This table covers 7 crystals of space group I4_1/amd. For each crystal it gives the effective hole mass, minimum optical phonon frequency and formation energy. The values come from calculations with PBEsol in GPAW.

| crystal | hole mass (mₑ) | min. optical phonon at Γ (cm⁻¹) | formation energy (eV/atom) |
|---|---|---|---|
| NaAlS2 | 0.45 | -179.23 | -1.0892 |
| ZrSiSe4 | 0.84 | -42.81 | -0.7651 |
| BSbO4 | 1.70 | 133.44 | -1.7424 |
| NbBO4 | 1.80 | 140.05 | -2.6909 |
| TaBO4 | 1.81 | 148.82 | -2.7814 |
| NaReO4 | 2.86 | -50.75 | -1.8196 |
| InPO4 | 3.96 | 95.59 | -2.0083 |

As a rule, a higher minimum optical phonon frequency goes with a lower formation energy in this table. The tendency does not hold for ZrSiSe4 and NaAlS2. The minimum optical phonon frequency of ZrSiSe4 is -42.81 cm⁻¹, that of NaAlS2 is -179.23 cm⁻¹. The formation energy of ZrSiSe4 is -0.7651 eV/atom, that of NaAlS2 is -1.0892 eV/atom, so it is higher for ZrSiSe4. Split the table into two groups. The 3 crystals that contain boron have a mean formation energy of -2.4049 eV/atom. The rest have a mean of -1.4205 eV/atom.

Check the phonon table for negative frequencies. Each one stands for an imaginary frequency. Their presence means that this form of the structure is not stable.